Calculated formation energy and mean nearest-neighbour distance of crystals that contain sulfur

We calculated the formation energy and mean nearest-neighbour distance of 9 crystals that contain sulfur with LDA, using CP2K 2026.2. The results are given in the table. The mean atomic mass follows directly from the formula and was not calculated.

\begin{tabular}{lrrrr}
\hline
crystal & structure & formation energy (eV/atom) & mean nearest-neighbour distance (Å) & mean atomic mass (u) \\
\hline
Pb5TeS4 & I4/m & -0.53 & 2.869 & 129.18 \\
Hg3SeS2 & I-4m2 & -0.25 & 2.547 & 124.14 \\
ZnPb5SeS5 & P2 & -0.52 & 2.629 & 111.72 \\
Cd3Se2S & P3m1 & -0.57 & 2.562 & 87.87 \\
Cd2SeS & P4/nmm & -0.51 & 2.686 & 83.96 \\
GeSb2S4 & I-4m2 & -0.23 & 2.657 & 63.48 \\
MoSnS4 & P-6m2 & -0.54 & 2.481 & 57.15 \\
VMo3S8 & Imm2 & -1.12 & 2.357 & 49.61 \\
Mg2SeS & P3m1 & -1.30 & 2.473 & 39.91 \\
\hline
\end{tabular}

Crystals with a higher mean atomic mass mostly have a larger mean nearest-neighbour distance as well. Hg3SeS2 and Cd2SeS go against this tendency. The mean atomic mass of Hg3SeS2 is higher (124.14 u against 83.96 u), yet its mean nearest-neighbour distance is smaller (2.547 Å against 2.686 Å). The largest mean nearest-neighbour distance in the table is that of Pb5TeS4, 2.869 Å. The smallest is that of VMo3S8, 2.357 Å.